**Computed mean nearest-neighbour distance and minimum direct gap for crystals that contain lanthanum**

The table holds 19 crystals that contain lanthanum. It lists their mean nearest-neighbour distance and minimum direct gap. VASP 6.6.1 was used to compute these with PBE.

| crystal | structure | mean nearest-neighbour distance (Å) | minimum direct gap (eV) |
|---|---|---|---|
| NaLaTi2S6 | Amm2 | 2.427 | 0.71 |
| LaTiAsO6 | P312 | 1.946 | 2.63 |
| La3LuO6 | Cm | 2.301 | 3.93 |
| LaTaO4 | Cmc2_1 | 2.040 | 3.57 |
| LaLu2ScO6 | P3m1 | 2.228 | 3.80 |
| LaSbO4 | Cmc2_1 | 2.061 | 2.32 |
| KLaZr2O6 | Amm2 | 2.195 | 3.59 |
| La2YScO6 | P4/mmm | 2.237 | 1.96 |
| LaGaO3 | R-3c | 2.087 | 3.47 |
| LaTi2TaO8 | I-4m2 | 1.896 | 2.62 |
| LaScGa2O6 | P4/mmm | 2.069 | 2.36 |
| LaTaO4 | C2/c | 1.997 | 4.24 |
| LaTaPb2O6 | Pmm2 | 2.099 | 2.13 |
| LaYGa2O6 | P-3m1 | 2.020 | 2.74 |
| LaAl2SbO6 | R3 | 1.986 | 3.38 |
| LaYSc2O6 | P3m1 | 2.184 | 3.66 |
| NaSrLaWO6 | F-43m | 2.197 | 2.55 |
| KLaZrHfO6 | I-4 | 2.200 | 3.81 |
| LaTaO4 | P2_1/c | 2.040 | 3.60 |

The mean nearest-neighbour distance and the minimum direct gap seem unrelated in this set. The mean nearest-neighbour distance ranges from 1.896 Å to 2.427 Å. The low end is LaTi2TaO8. The high end is NaLaTi2S6. These results do not tell us whether every crystal here can be made. Some of them exist only on paper.